**Summary of change in volume per atom and substitution energy across point defects in crystals that contain magnesium**

The table below gives the change in volume per atom and substitution energy of 18 point defects in crystals that contain magnesium, all calculated with MACE-MPA-0 in MACE.

```
crystal	crystal structure	defect	change in volume (%)	substitution energy (eV)
KMgF3	cubic perovskite	Sb-doped, cell of 40 atoms	6.5	6.422
MgZn2O3	P-3m1	Sb-doped, +3% biaxial strain in the (0001) plane, cell of 24 atoms	3.6	6.314
Mg3Al2O6	R3m	Ag-doped, cell of 44 atoms	0.0	4.327
Mg6SnPbO2	Fm-3m	S-doped, cell of 30 atoms	7.7	3.748
MgZn3O4	P3m1	Se-doped, cell of 32 atoms	4.6	3.454
MgCdTe2	R3m	Sb-doped, −2% biaxial strain in the (0001) plane, cell of 28 atoms	1.9	2.845
Mg2Zn3O5	R3m	S-doped, cell of 30 atoms	3.4	2.425
Mg3CdTe3Se	Pmm2	Ga-doped, cell of 32 atoms	-0.5	1.784
Mg4Te2SeS	Pm	P-doped, cell of 32 atoms	0.5	1.692
MgZnSe2	P-4m2	Ga-doped, cell of 32 atoms	-1.1	1.687
MgZn5Se3S3	P3m1	Cu-doped, cell of 36 atoms	-0.2	1.233
MgSe	wurtzite	I-doped, cell of 72 atoms	0.2	1.022
Ba2MgInGe2	Pmm2	Mn-doped, cell of 24 atoms	-1.2	0.792
MgZn6Te7	R3m	Ga-doped, cell of 42 atoms	0.0	0.668
MgSe2	Pa-3	I-doped, cell of 24 atoms	2.1	0.549
Y2MgC2	P-6m2	Ag-doped, cell of 35 atoms	-0.1	0.513
MgZn3TeS3	P3m1	P-doped, cell of 32 atoms	-2.5	0.432
MgZrInC	P-6m2	O-doped, cell of 32 atoms	-1.4	-4.508
```

Broadly, the larger the change in volume per atom, the higher the substitution energy, though the rule is not strict. There are exceptions, such as I-doped MgSe2 compared with Ga-doped Mg3CdTe3Se. The change in volume per atom is larger for I-doped MgSe2, at 2.1 % rather than -0.5 %, and yet the substitution energy is lower, at 0.549 eV rather than 1.784 eV. If you take the 5 crystals that contain oxygen, their mean change in volume per atom comes to 3.9 %, against 0.3 % for the remainder.

The defects are all neutral, and their energies refer to atoms exchanged with the pure elements.